**Crystals of space group R3 that contain oxygen: calculated electronic permittivity and lattice parameter a**

The following table reports the electronic permittivity and lattice parameter a of 14 crystals of space group R3 that contain oxygen. All values were computed at the PBE level with VASP.

| crystal | electronic relative permittivity | a (Å) |
|---|---|---|
| K2BiSbO6 | 3.8 | 5.6376 |
| LiNb2HO6 | 6.0 | 4.8970 |
| LiSn2SbO6 | 5.4 | 5.6306 |
| YAl2InO6 | 4.0 | 5.3152 |
| LaY2ScO6 | 4.4 | 5.8183 |
| ScAl2InO6 | 4.2 | 5.1729 |
| MgHf2ZnO6 | 4.4 | 5.3550 |
| Al2GaInO6 | 4.0 | 5.0833 |
| ScAl2GaO6 | 4.0 | 5.0013 |
| AlIn3O6 | 4.7 | 5.3918 |
| LuAl2BiO6 | 5.2 | 5.3418 |
| LaScAlBiO6 | 5.2 | 5.7728 |
| ScAlGa2O6 | 4.3 | 5.0932 |
| Mg2HfGeO6 | 3.9 | 5.1819 |

The electronic permittivity ranges from 3.8 for K2BiSbO6 to 6.0 for LiNb2HO6. The electronic permittivity and the lattice parameter a appear to be unrelated in this table.

The present calculations give no indication of whether every crystal considered can be synthesised. Some exist only as hypothetical structures.